This table contains calculated density of states near the Fermi level, surface energy, work function and mean nearest-neighbour distance for 15 films that contain tantalum. Method: r2SCAN. Program: VASP.

```
crystal         crystal structure    film  DOS within 0.2 eV of the Fermi level (states/eV per atom)  surface energy (J/m²)  work function (eV)  mean nearest-neighbour distance (Å)
TaSi2C3(11-20)               P3m1   8.5 Å                                                       0.31                  1.181                4.32                                1.798
TaB2(11-20)                P6/mmm   9.3 Å                                                       0.29                  2.291                4.75                                1.983
TaNiB2(001)                  Pnma  12.2 Å                                                       0.46                  3.133                4.85                                1.988
TaC(110)              zinc blende  10.2 Å                                                       0.35                  2.396                3.99                                2.043
TaNbC2(11-20)               P-6m2   7.4 Å                                                       0.45                  2.484                4.12                                2.081
TaN(10-10)                  P-62m  12.0 Å                                                       0.32                  2.942                4.58                                2.084
Ta3NbC4(010)                 C2/m   7.9 Å                                                       0.44                  3.423                3.86                                2.140
TaAlSiC(11-20)                R3m   9.1 Å                                                       0.31                  1.924                4.10                                2.154
Ta2NbC3(001)                 Cmcm   6.7 Å                                                       0.31                  1.627                3.47                                2.157
HfTa2C3(001)               I4/mmm  13.5 Å                                                       0.31                  1.729                3.56                                2.196
TiTaSi2(11-20)               R-3m   3.6 Å                                                       0.56                  1.855                4.44                                2.440
TaVRu2(110)                P4/mmm   6.2 Å                                                       0.96                  2.846                4.71                                2.578
TaSiAs(100)                P4/nmm   5.2 Å                                                       0.77                  2.128                4.76                                2.585
Ta3Si5Ge(001)                  C2   6.6 Å                                                       0.63                  2.482                4.24                                2.591
TaW6(10-10)                   R-3   6.8 Å                                                       0.81                  3.718                4.56                                2.647
```

The table shows a tendency for the density of states near the Fermi level to be higher in crystals whose mean nearest-neighbour distance is larger. An exception is HfTa2C3(001): its mean nearest-neighbour distance is larger than that of TaNiB2(001) (2.196 Å against 1.988 Å), but its density of states near the Fermi level is lower (0.31 states/eV per atom against 0.46 states/eV per atom).

A further exception is Ta2NbC3(001): its mean nearest-neighbour distance is larger than that of TaNbC2(11-20) (2.157 Å against 2.081 Å), yet its density of states near the Fermi level is lower (0.31 states/eV per atom against 0.45 states/eV per atom). Of all entries, TaVRu2(110) has the highest density of states near the Fermi level, 0.96 states/eV per atom, and TaB2(11-20) the lowest density of states near the Fermi level, 0.29 states/eV per atom.